For 7 crystals that contain hafnium, the formation energy and volume per atom were calculated with PBEsol. The program used was VASP 6.6.1. The table below shows the results.

| crystal | structure | formation energy (eV/atom) | volume per atom (Å³) |
|---|---|---|---|
| HfSi2 | fluorite | 0.203 | 19.73 |
| ZrHfMo4 | F-43m | −0.149 | 17.68 |
| Hf5Ga3 | P6_3/mcm | −0.480 | 18.99 |
| Hf3VAlSi3 | Pm | −0.645 | 16.24 |
| Hf4TaC5 | R-3m | −0.982 | 11.93 |
| Ca2HfRuO6 | C2/m | −2.688 | 11.97 |
| ZrHfNb2O8 | I-4 | −3.007 | 10.73 |

Of all crystals in the table, HfSi2 has the largest volume per atom and ZrHfNb2O8 the smallest. The volume per atom and the formation energy tend to rise together: a larger volume per atom usually goes with a higher formation energy. The tendency does not hold for Hf5Ga3 and ZrHfMo4. For Hf5Ga3, the volume per atom is 18.99 Å³ and the formation energy is −0.480 eV/atom. For ZrHfMo4, they are 17.68 Å³ and −0.149 eV/atom. So Hf5Ga3 has the larger volume per atom but the lower formation energy. The volume per atom of Hf4TaC5 is 11.93 Å³ and that of Ca2HfRuO6 is 11.97 Å³, almost the same. Their formation energies, −0.982 eV/atom and −2.688 eV/atom, differ clearly.